### Calculated change in volume per atom and distance to the site's neighbours of point defects in crystals that contain platinum

The table lists the change in volume per atom and distance to the site's neighbours of 10 point defects in crystals that contain platinum, calculated with optB88-vdW in CP2K.

| crystal | crystal structure | defect | change in volume (%) | mean distance to neighbours (Å) |
|---|---|---|---|---|
| HfPtTeSe3 | Pm | 16.7% I | 5.0 | 2.9192 |
| PtSi | Pnma | 25% Ag | 3.8 | 2.7856 |
| AlPt3 | Cu3Au type | Ge-doped, cell of 32 atoms | 0.6 | 2.8158 |
| PtS2 | CdI2 type | 8.33% Sb | 0.2 | 2.6645 |
| PtSnS4 | P-3m1 | Sb-doped, +2% biaxial strain in the (0001) plane, cell of 24 atoms | 0.2 | 2.6717 |
| PtSn2Se5S | P3m1 | As-doped, cell of 36 atoms | -0.2 | 2.5753 |
| BaPtGe | P2_13 | 12.5% K | -0.3 | 3.8481 |
| PtSeS | P3m1 | 25% P | -2.4 | 2.4096 |
| PtSnSe4 | P-3m1 | W-doped, cell of 24 atoms | -2.5 | 2.5604 |
| Pt4Se7S | Pm | 14.3% As | -3.7 | 2.5473 |

- The distance to the site's neighbours and the change in volume per atom tend to rise together. Where the distance to the site's neighbours is larger, the change in volume per atom is mostly larger.
- One exception is BaPtGe with 12.5% K against PtSi with 25% Ag: BaPtGe with 12.5% K has the larger distance to the site's neighbours (3.8481 Å against 2.7856 Å), yet its change in volume per atom is smaller (-0.3 % against 3.8 %).
- Averaged over the 5 crystals that contain sulfur, the distance to the site's neighbours is 2.5737 Å. Over the remaining crystals it is 2.9858 Å.
- With a distance to the site's neighbours of 2.5753 Å for As-doped PtSn2Se5S and 2.5473 Å for Pt4Se7S with 14.3% As, the two are almost equal in distance to the site's neighbours. Their change in volume per atom, at -0.2 % and -3.7 %, is not.
- BaPtGe with 12.5% K has the largest distance to the site's neighbours in the table, 3.8481 Å, and PtSeS with 25% P the smallest, 2.4096 Å.